### Calculated band gaps for crystals of space group Pmma that contain oxygen

This table covers band gaps for 8 crystals of space group Pmma that contain oxygen. The numbers come from calculations. They were run in GPAW 26.7.0 with HSE06@PBE. The structures came from an earlier relaxation. That relaxation used r2SCAN. The atomic mass column needs no calculation. The formula fixes it.

```
crystal,band gap (eV),mean atomic mass (u)
LaZrNO2,2.5,55.23
LuHfNO2,2.1,79.89
ZnCdSnO4,2.1,51.50
BaSrPb2O6,0.8,73.53
YHfNO2,2.2,62.68
NaLaZr2O6,5.6,44.03
LaHfNO2,2.5,72.68
BaSrZr2O6,5.3,50.34
```

Compare the band gap with the mean atomic mass. Crystals with a larger band gap mostly have a lower mean atomic mass. This is a tendency, not a rule. An exception is LaHfNO2 compared with ZnCdSnO4. Its band gap is larger: 2.5 eV versus 2.1 eV. Its mean atomic mass is higher: 72.68 u versus 51.50 u. Averages help here. The 3 crystals that contain zirconium reach a mean band gap of 4.5 eV. The rest give a mean of 1.9 eV. NaLaZr2O6 has the largest band gap in the table, at 5.6 eV. BaSrPb2O6 has the smallest, at 0.8 eV.